### Minimum direct gaps of crystals of space group Pm

Let us work through a set of 14 crystals of space group Pm. Their minimum direct gaps were calculated with GPAW 26.7.0 at the HSE06@PBE level and are listed below. Keep in mind that the geometries come from an earlier relaxation with rev-vdW-DF2. One column is different: the mean atomic mass is simply taken from the formula of each crystal.

```
crystal      mean atomic mass (u)  minimum direct gap (eV)
Ge8Te4Se3S                     85                    0.709
Ge2Sn2TeS3                     76                    0.942
Ge3SnTe2Se2                    94                    0.947
W4Te7S                        138                    1.076
Ga4In4Se7S                     83                    1.129
W4Te5Se3                      134                    1.261
W4Te3Se5                      126                    1.299
HfPtSe2S2                      99                    1.384
Mo4TeSe4S3                     77                    1.566
ZnSnO2                         54                    2.063
MgSnO2                         44                    2.452
WMo3O12                        41                    3.860
WMoO6                          47                    3.904
AlBN2                          16                    4.499
```

Here the two properties run against each other: where the minimum direct gap is larger, the mean atomic mass is usually lower. A departure from this is found for W4Te3Se5 and Ge2Sn2TeS3. Although the minimum direct gap of W4Te3Se5 is larger (1.299 eV versus 0.942 eV), its mean atomic mass is higher (126 u versus 76 u).